### Distance to the site's neighbours and density of states near the Fermi level of selected point defects in crystals that contain selenium

Using GFN1-xTB within tblite, we calculated the distance to the site's neighbours and density of states near the Fermi level of 8 point defects in crystals that contain selenium. The results are collected in the table.

| crystal | crystal structure | defect | mean distance to neighbours (Å) | DOS within 0.4 eV of the Fermi level (states/eV per atom) |
|---|---|---|---|---|
| PtSeS | – | 12.5% As, sheet | 2.4364 | 0.23 |
| NbSe2 | – | 12.5% As, sheet | 2.4402 | 0.85 |
| ZrTiSe4 | – | 16.7% Al, sheet | 2.5189 | 0.87 |
| NbSeS | – | 14.3% Ta, sheet | 2.5301 | 0.92 |
| NbWSeS3 | – | 25% Cl, sheet | 2.5801 | 0.50 |
| TiSe2 | – | 8.33% Hf, sheet | 2.6055 | 0.95 |
| TiMoSe4 | P-6m2 | 6.25% As | 2.6420 | 0.76 |
| PtSe2 | – | 25% Bi, sheet | 2.7459 | 0.37 |

Among the crystals considered, PtSe2 with 25% Bi has the largest distance to the site's neighbours (2.7459 Å), while PtSeS with 12.5% As has the smallest (2.4364 Å). The present results reveal no clear association between density of states near the Fermi level and distance to the site's neighbours.